# Effective electron mass, volume per atom and formation energy for crystals of space group R-3m

This table holds calculated effective electron mass, volume per atom and formation energy for 9 crystals of space group R-3m. The calculations used r2SCAN as implemented in VASP 6.6.1.

```
crystal     electron mass (mₑ)  volume per atom (Å³)  formation energy (eV/atom)
Na3Ag3As2                0.204                  23.1                      -0.356
GaAuS2                   0.265                  20.1                      -0.504
InAuS2                   0.213                  23.8                      -0.540
Li4IN                    0.391                  15.5                      -0.798
AlAuS2                   0.319                  19.3                      -0.871
Si5GeN8                  0.333                   8.5                      -0.946
Ba2NCl                   0.572                  27.7                      -1.614
MnTl4SnF12               4.604                  17.4                      -2.448
La3YZr4O14               0.896                  14.1                      -3.860
```

Na3Ag3As2 sits at the bottom in effective electron mass with 0.204 mₑ. MnTl4SnF12 sits at the top with 4.604 mₑ. Where the effective electron mass is larger, the formation energy is usually lower. Compare GaAuS2 and InAuS2: effective electron mass 0.265 mₑ against 0.213 mₑ, formation energy -0.504 eV/atom against -0.540 eV/atom. Despite the larger effective electron mass, GaAuS2 has the higher formation energy. Down the group, in the series AlAuS2 0.319 mₑ, GaAuS2 0.265 mₑ, InAuS2 0.213 mₑ, the effective electron mass decreases step by step.